Worked example: minimum optical phonon frequency, elastic constant C44 and formation energy of crystals that contain oxygen

We start from 16 crystals that contain oxygen. For each of them the table gives the minimum optical phonon frequency, elastic constant C44 and formation energy, calculated at the MACE-MPA-0+D3(BJ) level with MACE 0.3.16.

| crystal | structure | min. optical phonon at Γ (cm⁻¹) | C44 (GPa) | formation energy (eV/atom) |
|---|---|---|---|---|
| NaLiTa2O6 | Fm-3m | -239.4 | 69.6 | -2.794 |
| BaSrTi2O6 | Fm-3m | -139.3 | 121.7 | -3.345 |
| NaLaHf2O6 | P4/mmm | -66.1 | 59.4 | -3.487 |
| AlInAg2O4 | P-6m2 | 23.4 | 21.6 | -1.590 |
| MgZnCd2O4 | P3m1 | 33.0 | 15.3 | -1.633 |
| Zn3CdO4 | R3m | 42.1 | 22.9 | -1.434 |
| La5LuO9 | P3m1 | 43.0 | 61.6 | -3.681 |
| NaLaTi2O6 | P4/mmm | 56.5 | 86.0 | -3.264 |
| Sr6SnPbO2 | P4/mmm | 63.3 | 42.6 | -1.638 |
| ScBiSeO2 | I4mm | 64.8 | 0.9 | -2.097 |
| Cs2ZnS2O6 | R-3m | 76.4 | 15.7 | -1.751 |
| ZrZnO3 | R3c | 76.7 | 60.9 | -2.698 |
| Zn3CdO4 | P-43m | 91.9 | 49.2 | -1.446 |
| Zn2SiSnO6 | R3 | 117.6 | 14.5 | -2.013 |
| HfGe2SnO8 | I-4 | 124.2 | 54.9 | -2.329 |
| Mg4ZnO5 | I4/mmm | 126.6 | 123.2 | -2.675 |

No crystal in the table exceeds Mg4ZnO5 in elastic constant C44 (123.2 GPa), and none falls below ScBiSeO2 (0.9 GPa). In most cases, the crystal with the higher elastic constant C44 has the lower formation energy. Compare Zn3CdO4 (P-43m) with ScBiSeO2. Although Zn3CdO4 (P-43m) has the higher elastic constant C44 of the two (49.2 GPa against 0.9 GPa), its formation energy of -1.446 eV/atom is higher than the -2.097 eV/atom of ScBiSeO2. With an elastic constant C44 of 61.6 GPa and 60.9 GPa, La5LuO9 and ZrZnO3 are almost alike in this respect. Their formation energy is not: -3.681 eV/atom against -2.698 eV/atom.

Before using a structure, check its phonon table. Any negative frequency there is an imaginary frequency, so the structure would not be stable in the form shown. Not all of these crystals need be possible to make. The calculations do not settle that question, and some entries exist only on paper.